## Table of band gaps for crystals that contain silicon

For 8 crystals that contain silicon we calculated the band gaps with PBE in GPAW 26.7.0, and the results are gathered in the table below. The geometries were taken from an earlier relaxation with PBEsol. Note on the columns: the mean atomic mass follows from the formula alone and does not depend on the calculations.

| crystal | structure | band gap (eV) | mean atomic mass (u) |
|---|---|---|---|
| Si3Ge5 | P3m1 | 0.28 | 55.9 |
| Li4SiO4 | Cmcm | 5.50 | 13.3 |
| Cd2SiGeN4 | P2_1 | 1.41 | 47.7 |
| Zn4Si2GeSnN8 | P1 | 1.94 | 38.8 |
| Pt2SiGe | Pmn2_1 | 0.00 | 122.7 |
| YCo2Si2 | I4/mmm | 0.00 | 52.6 |
| SiO2 | Fd-3m | 5.43 | 20.0 |
| Si3SnO8 | P2/m | 2.81 | 27.6 |

Taken as a group, the 3 crystals that contain oxygen have a mean band gap of 4.58 eV, the others one of 0.73 eV. Sorting the table by mean atomic mass shows the band gap mostly falling, so crystals with a higher mean atomic mass usually have a smaller band gap. Si3Ge5 and YCo2Si2 break the pattern: Si3Ge5 has the higher mean atomic mass of the two (55.9 u versus 52.6 u), and still its band gap (0.28 eV) is larger than that of YCo2Si2 (0.00 eV).